### Calculated effective hole mass and volume per atom of crystals that contain tungsten

The following table gives effective hole mass and volume per atom for 16 crystals that contain tungsten. Each value is a calculated one. The method is PBE+D3(BJ), and the program is VASP.

```
crystal      structure  hole mass (mₑ)  volume per atom (Å³)
WMo4S10             Cm            0.69                17.212
W3MoS8            Pmm2            0.67                17.381
W2SeS3             R3m            0.67                17.938
W3MoSe2S6         Imm2            0.72                18.032
W4Se3S5             Cm            0.70                18.262
W2Mo2Se3S5          Pm            0.80                18.349
W3MoSe4S4           Pm            0.79                18.610
WMoTeS3           P3m1            0.84                18.851
W2Se3S            P2/m            0.80                19.261
WMoTeSeS2         P3m1            0.87                19.395
WMo3Te2SeS5         Pm            2.40                19.455
WMoTeSe3          C2/m            1.13                20.922
WMoTeSe3        Pmn2_1            1.12                20.935
WMoTe2SeS         P3m1            1.00                21.093
Cu2WSe2S2         Fmm2            0.70                21.607
WMoTe2Se2           Pm            1.15                22.234
```

There is a trend between the effective hole mass and the volume per atom. Crystals with a larger effective hole mass mostly show a larger volume per atom. WMoTeS3 and Cu2WSe2S2 go against this trend. WMoTeS3 has the larger effective hole mass of the two, 0.84 mₑ against 0.70 mₑ. Yet its volume per atom is smaller: 18.851 Å³ against 21.607 Å³. A mean effective hole mass of 1.22 mₑ holds for the 7 crystals that contain tellurium. The other crystals have a mean effective hole mass of 0.73 mₑ.